## Table of effective hole mass, minimum direct gap and mean nearest-neighbour distance for crystals of three elements

For 9 crystals of three elements, the table gives the effective hole mass, minimum direct gap and mean nearest-neighbour distance as calculated with PBEsol in VASP 6.6.1.

```
crystal,structure,hole mass (mₑ),minimum direct gap (eV),mean nearest-neighbour distance (Å)
TiZnO3,Imma,1.20,1.93,1.93
HfTi3O8,P2/m,2.16,2.00,1.97
NbGaO4,P2_1/c,1.51,2.33,1.99
PtSnO4,P2/m,1.93,0.87,2.01
CsAu3O2,P-3m1,0.47,1.75,2.31
AlIn4P5,R3m,0.17,0.89,2.49
Zn2TeSe,P3m1,0.20,0.47,2.49
Cd7Se6S,Imm2,0.15,0.51,2.60
LiTlCl3,Fm-3m,0.51,1.20,2.87
```

- LiTlCl3 shows the largest mean nearest-neighbour distance in the table, at 2.87 Å, while TiZnO3 has the smallest, at 1.93 Å.
- The table shows a tendency for effective hole mass to fall where mean nearest-neighbour distance rises.
- Compare LiTlCl3 with AlIn4P5: LiTlCl3 has the larger mean nearest-neighbour distance, 2.87 Å against 2.49 Å, while its effective hole mass of 0.51 mₑ is larger than the 0.17 mₑ of AlIn4P5.
- A further case is PtSnO4, which has a larger mean nearest-neighbour distance than TiZnO3 (2.01 Å and 1.93 Å) but an effective hole mass that is larger than the one for TiZnO3 (1.93 mₑ versus 1.20 mₑ).